Crystals that contain tellurium: elastic constant C11, density and elastic constant C12

Calculated data: elastic constant C11, density and elastic constant C12 of 10 crystals that contain tellurium. Method: PBE+D3(BJ). Program: SIESTA.

```
crystal             C11 (GPa)  density (g/cm³)  C12 (GPa)
BaLiTeF (P4/nmm)        83.72             5.00      22.23
Ga2TeSe (P-3m1)         77.39             5.17      21.10
Ga2TeSe (P-6m2)         75.67             5.15      19.08
ZnTe (zinc blende)      72.34             5.52      43.86
ZnHgTeSe (P3m1)         69.54             6.70      44.85
ZnCdTe2 (P3m1)          66.40             5.64      38.76
Mg3Ag2Te4 (P-43m)       51.91             4.78      36.75
MgZnCd2Te4 (I-4)        49.63             5.20      37.13
MgZnHg2Te4 (I-4)        49.50             6.26      37.06
MgTe (zinc blende)      44.50             3.75      31.45
```

A higher elastic constant C12 mostly goes with a higher density in this table. An example that breaks the trend is Mg3Ag2Te4, whose elastic constant C12 of 36.75 GPa is higher than the 21.10 GPa of Ga2TeSe (P-3m1), but whose density of 4.78 g/cm³ is lower than the 5.17 g/cm³ of Ga2TeSe (P-3m1).

A further case runs against the trend. MgTe has a higher elastic constant C12 than Ga2TeSe (P-6m2) (31.45 GPa and 19.08 GPa). Even so, the density of MgTe is lower than that of Ga2TeSe (P-6m2) (3.75 g/cm³ and 5.15 g/cm³). Density ranges from 3.75 g/cm³ for MgTe to 6.70 g/cm³ for ZnHgTeSe.